**Calculated electron mean free path at 300 K, product of resistivity and mean free path and phonon-limited resistivity at 300 K of crystals that contain lanthanum**

For 9 crystals that contain lanthanum, this entry gives electron mean free path at 300 K, product of resistivity and mean free path and phonon-limited resistivity at 300 K as obtained from PBEsol calculations in the unnamed code.

```
crystal     structure  electron mean free path at 300 K (nm)  resistivity × mean free path (×10⁻¹⁶ Ω m²)  resistivity from phonons at 300 K (μΩ cm)
LaS         rock salt                                      8                                       10.97                                      14.50
LaRu2Si2       I4/mmm                                     10                                       15.37                                      15.40
LaIn3      Cu3Au type                                      8                                       11.81                                      15.83
La3InO          Pm-3m                                      8                                       17.23                                      21.45
LaRuSi3          I4mm                                      8                                       16.69                                      23.13
La3InN          Pm-3m                                      6                                       19.02                                      33.74
LaAl2     cubic Laves                                      4                                       15.72                                      50.96
LaIr2     cubic Laves                                      7                                       31.58                                      53.44
LaIn2            Imma                                      4                                       24.18                                      80.74
```

Crystals with a larger product of resistivity and mean free path tend to have a higher phonon-limited resistivity at 300 K as well. Compared with LaAl2, La3InO has a larger product of resistivity and mean free path, 17.23 ×10⁻¹⁶ Ω m² against 15.72 ×10⁻¹⁶ Ω m². Even so, its phonon-limited resistivity at 300 K of 21.45 μΩ cm is lower than that of LaAl2, 50.96 μΩ cm. Between LaS, at 10.97 ×10⁻¹⁶ Ω m², and LaIr2, at 31.58 ×10⁻¹⁶ Ω m², lie all other products of resistivity and mean free path of the table.